Maximum atomic spin moment and maximum gap near the Fermi level of point defects in crystals that contain hafnium

This table holds calculated maximum atomic spin moment and maximum gap near the Fermi level for 10 point defects in crystals that contain hafnium. The method was PBE, run in Quantum ESPRESSO 7.5.

```
crystal	crystal structure	defect	max. spin moment of an atom (μB)	max. gap near the Fermi level (eV)
Hf2SiGeO8	I-4	6.25% N	0.537	2.8
HfGeSn2N4	Cm	V-doped, cell of 32 atoms	0.570	1.0
HfTiGe2O8	I-4m2	Ga-doped, cell of 24 atoms	0.107	2.9
Zr3HfO8	I-42m	8.33% Bi	0.131	3.0
HfSnO4	I4_1/amd	V-doped, cell of 24 atoms	0.786	1.1
HfGeO4	Cmmm	Ge vacancy, cell of 23 atoms	0.836	2.6
HfVO4	Pmn2_1	Sb-doped, cell of 24 atoms	1.014	0.7
Hf3GeO8	P-43m	F interstitial, cell of 25 atoms	0.096	4.3
HfTiO4	Cm	4.17% N	0.597	1.7
HfTiSi2O8	I-4m2	P-doped, cell of 36 atoms	0.290	0.9
```

Here maximum gap near the Fermi level and maximum atomic spin moment mostly move in opposite directions. A larger maximum gap near the Fermi level usually comes with a smaller maximum atomic spin moment. Compare the Ge vacancy in HfGeO4 and P-doped HfTiSi2O8. The Ge vacancy in HfGeO4 has the larger maximum gap near the Fermi level, 2.6 eV against 0.9 eV. But its maximum atomic spin moment, 0.836 μB, is larger than the 0.290 μB of P-doped HfTiSi2O8.

Take the averages. The 5 crystals that contain germanium come to 2.7 eV in maximum gap near the Fermi level, and the rest to 1.5 eV. The largest maximum gap near the Fermi level belongs to the F interstitial in Hf3GeO8, with 4.3 eV. The smallest maximum gap near the Fermi level belongs to Sb-doped HfVO4, with 0.7 eV.